Computed Young's modulus and density of states near the Fermi level for selected crystals of two elements

For this exercise, the Young's modulus and density of states near the Fermi level of 9 crystals of two elements were calculated with LDA, using SIESTA 5.4.2, and collected in the table below. Unlike the other columns, the mean atomic mass was not calculated but taken from the chemical formula.

```
crystal,structure,Young's modulus (GPa),DOS within 0.2 eV of the Fermi level (states/eV per atom),mean atomic mass (u)
NiPd3,Cu3Au type,194.7,1.759,94
PdIr3,Cu3Au type,415.0,1.545,171
WN,NiAs type,346.4,0.626,99
VMn,CsCl type,338.9,0.350,53
PtSn2,fluorite,63.9,0.335,144
In2Au,antifluorite,63.8,0.335,142
BiO2,I4_1/amd,45.0,0.255,80
SnO,P4/nmm,70.9,0.059,67
CdSe,NiAs type,50.2,0.054,96
```

When the crystals were compared by density of states near the Fermi level and by Young's modulus, a higher density of states near the Fermi level was mostly matched by a higher Young's modulus. This did not hold for NiPd3 and WN. Although the density of states near the Fermi level was higher for NiPd3 (1.759 states/eV per atom) than for WN (0.626 states/eV per atom), the Young's modulus of NiPd3 (194.7 GPa) was lower than that of WN (346.4 GPa). The comparison of In2Au and SnO gave a further exception. For In2Au the density of states near the Fermi level came out higher, at 0.335 states/eV per atom against 0.059 states/eV per atom, and the Young's modulus came out lower, at 63.8 GPa against 70.9 GPa. In this set, the Young's modulus ranged from 45.0 GPa for BiO2 to 415.0 GPa for PdIr3.